Density and volume per atom of crystals of three elements

We calculated the density and volume per atom of 12 crystals of three elements at the PBE level with VASP. The values are listed in the table below. The mean atomic mass listed in the table is not a calculated quantity but follows directly from the chemical formula.

| crystal | structure | density (g/cm³) | volume per atom (Å³) | mean atomic mass (u) |
|---|---|---|---|---|
| Hf3Ta2F | P-6m2 | 13.07 | 19.41 | 152.7 |
| Pt3WTe | Pm-3m | 12.85 | 23.17 | 179.3 |
| CdBiO4 | P6/mmm | 8.48 | 12.58 | 64.2 |
| CdPb3Te2 | P-62m | 7.11 | 38.49 | 164.9 |
| Zr3TiC4 | Cmmm | 6.20 | 12.38 | 46.2 |
| Ga3PN2 | P-3m1 | 6.09 | 12.18 | 44.7 |
| PrScO | P6_3mc | 5.86 | 19.06 | 67.3 |
| ZrTiN | P-6m2 | 5.84 | 14.51 | 51.0 |
| InBSe2 | P4/mmm | 5.74 | 20.50 | 70.9 |
| Ga2InP3 | P-3m1 | 5.20 | 18.49 | 57.9 |
| HfSi3Br4 | Pm-3m | 4.91 | 24.61 | 72.8 |
| AlBAs2 | R-3m | 4.68 | 16.65 | 46.9 |

The values of volume per atom span the interval between 12.18 Å³, for Ga3PN2, and 38.49 Å³, for CdPb3Te2. Crystals with a higher mean atomic mass generally also have a larger volume per atom, although the trend is not without exceptions. The trend does not hold for CdBiO4 and AlBAs2. The mean atomic mass is higher for CdBiO4 (64.2 u) than for AlBAs2 (46.9 u), but the volume per atom of CdBiO4, 12.58 Å³, is smaller than the 16.65 Å³ of AlBAs2.